## Crystals that contain tungsten: density, formation energy and density of states near the Fermi level

Calculated density, formation energy and density of states near the Fermi level of 15 crystals that contain tungsten (PBEsol, VASP). The mean atomic mass is not calculated but follows from the formula.

```
crystal	density (g/cm³)	formation energy (eV/atom)	DOS within 0.2 eV of the Fermi level (states/eV per atom)	mean atomic mass (u)
ZrTi2WC4 (I-4m2)	8.184	-0.689	0.32	52.4
TaWMo2As4 (P-6m2)	8.788	0.457	1.03	107.0
CoW2Si3Ge3 (I4mm)	9.866	-0.153	0.24	81.0
VW3Si4 (Pmm2)	10.384	-0.185	0.48	89.4
TiWC (Cmmm)	10.754	-0.423	0.51	81.2
AlNi2W (Heusler)	10.893	-0.167	0.65	82.1
HfW3Si4 (Pmm2)	11.515	-0.192	0.41	105.3
Hf2WMo2C5 (R-3m)	12.038	-0.353	0.42	79.3
Ta3W2Si2C3 (R3m)	12.957	-0.286	0.63	100.3
Ta2W2MoN5 (C2)	14.469	-0.780	0.41	89.6
WMo (Imma)	14.958	-0.010	0.52	139.9
Co4Ir2WMo (Amm2)	15.124	-0.183	0.79	112.5
Ni2W3 (Immm)	16.253	0.139	0.70	133.8
Ta6W (Fmmm)	17.346	-0.009	1.16	181.4
GaPt2W (Heusler)	17.431	0.012	0.80	160.9
```

On the whole, the formation energy is higher where the density of states near the Fermi level is higher. Compared with CoW2Si3Ge3, TiWC has the higher density of states near the Fermi level (0.51 states/eV per atom against 0.24 states/eV per atom), yet its formation energy of -0.423 eV/atom is lower than the -0.153 eV/atom of CoW2Si3Ge3. The formation energy ranges from -0.780 eV/atom for Ta2W2MoN5 to 0.457 eV/atom for TaWMo2As4. The mean formation energy is -0.438 eV/atom among the 4 crystals that contain carbon and -0.097 eV/atom among the others.